Calculated maximum shift of a host atom and density of states near the Fermi level for point defects in crystals that contain palladium

Calculations with PBEsol in VASP gave the maximum shift of a host atom and density of states near the Fermi level listed here. The table holds 13 point defects in crystals that contain palladium.

```
crystal     crystal structure                                                defect  max. shift of a host atom (Å)  DOS within 0.4 eV of the Fermi level (states/eV per atom)
Pd3Bi2S2                 R-3m                    Bi-on-S antisite, cell of 28 atoms                          0.519                                                       0.39
PdTeSe                   P3m1                          Te vacancy, cell of 26 atoms                          0.086                                                       0.49
Pd2TeSe3                   Pc  Pd vacancy (next to 4 Se and 2 Te), cell of 23 atoms                          0.117                                                       0.57
CoPd                     R-3m                      N interstitial, cell of 33 atoms                          0.138                                                       1.18
PdPtTe2Se2                 Pm  Te vacancy (next to 1 Pd and 2 Pt), cell of 23 atoms                          0.152                                                       0.42
Pd                   P6_3/mmc            Pd vacancy (site 2 of 2), cell of 35 atoms                          0.049                                                       1.76
PdSb2                    Pa-3                   Sb-on-Pd antisite, cell of 24 atoms                          0.209                                                       0.38
YAlPd                   P-62m                          Al vacancy, cell of 26 atoms                          0.240                                                       0.67
LiPd2Ge               Heusler                   Pd-on-Ge antisite, cell of 32 atoms                          0.107                                                       0.44
Pd6Si2Ge                P-62m            Pd vacancy (4-fold site), cell of 26 atoms                          0.304                                                       0.23
PdTe2               CdI2 type                     Pd interstitial, cell of 28 atoms                          0.202                                                       0.49
CaPd2As2               I4/mmm                   As-on-Ca antisite, cell of 25 atoms                          0.159                                                       0.40
FePd                     R-3m                          Pd vacancy, cell of 31 atoms                          0.054                                                       0.98
```

As a rule, a larger maximum shift of a host atom comes with a lower density of states near the Fermi level. The rule is not strict. Compare the Al vacancy in YAlPd with the Te vacancy in PdPtTe2Se2. The Al vacancy in YAlPd has the larger maximum shift of a host atom: 0.240 Å against 0.152 Å. Its density of states near the Fermi level is higher, though: 0.67 states/eV per atom against 0.42 states/eV per atom. The same happens with the N interstitial in CoPd and the Te vacancy in PdTeSe. Here the N interstitial in CoPd has a larger maximum shift of a host atom of 0.138 Å, while the Te vacancy in PdTeSe has 0.086 Å. Still, the density of states near the Fermi level of the N interstitial in CoPd is higher: 1.18 states/eV per atom, compared with 0.49 states/eV per atom for the Te vacancy in PdTeSe. The maximum shift of a host atom ranges from 0.049 Å for the Pd vacancy in Pd to 0.519 Å for the Bi-on-S antisite in Pd3Bi2S2.